A table of point defects in crystals that contain ruthenium with their substitution energy and change in volume per atom

Let us work through a set of 10 point defects in crystals that contain ruthenium. Their substitution energy and change in volume per atom were calculated with the unnamed code at the HSE06 level and are listed below.

| crystal | crystal structure | defect | substitution energy (eV) | change in volume (%) |
|---|---|---|---|---|
| Ru2B3 | P6_3/mmc | Ag-doped, cell of 40 atoms | 4.9 | 1.324 |
| RuSi | CsCl type | Ag-doped, cell of 32 atoms | 4.9 | 1.797 |
| RuO2 | P4_2/mnm | Ag-doped, cell of 24 atoms | 4.4 | 2.374 |
| Sr2RuO4 | I4/mmm | N-doped, cell of 35 atoms | 3.4 | 1.654 |
| Al3Rh2Ru | P4/mmm | In-doped, cell of 24 atoms | 2.0 | 2.250 |
| Al2Ru | Fddd | In-doped, cell of 48 atoms | 1.7 | 1.069 |
| CaRu4Sn6 | I-42m | Al-doped, cell of 33 atoms | 0.4 | -0.818 |
| Mg2Ga3Ru | R-3m | Zn-doped, cell of 24 atoms | 0.0 | -0.284 |
| SrRuTeO6 | P312 | F-doped, cell of 27 atoms | -0.5 | 1.282 |
| LiRuBi2O6 | P2_1/c | Sn-doped, cell of 40 atoms | -1.1 | -0.016 |

- Comparing the columns, crystals with a larger change in volume per atom mostly have a higher substitution energy as well.
- Compare In-doped Al3Rh2Ru and Ag-doped Ru2B3. In-doped Al3Rh2Ru has the larger change in volume per atom, 2.250 % against 1.324 %. But its substitution energy, 2.0 eV, is lower than the 4.9 eV of Ag-doped Ru2B3.
- A further exception is found with F-doped SrRuTeO6 and Al-doped CaRu4Sn6. Of the two, F-doped SrRuTeO6 has the larger change in volume per atom, 1.282 % compared with -0.818 % for Al-doped CaRu4Sn6, but its substitution energy is lower, at -0.5 eV against 0.4 eV.

Each defect is neutral, and any atom added or removed is exchanged with its pure element.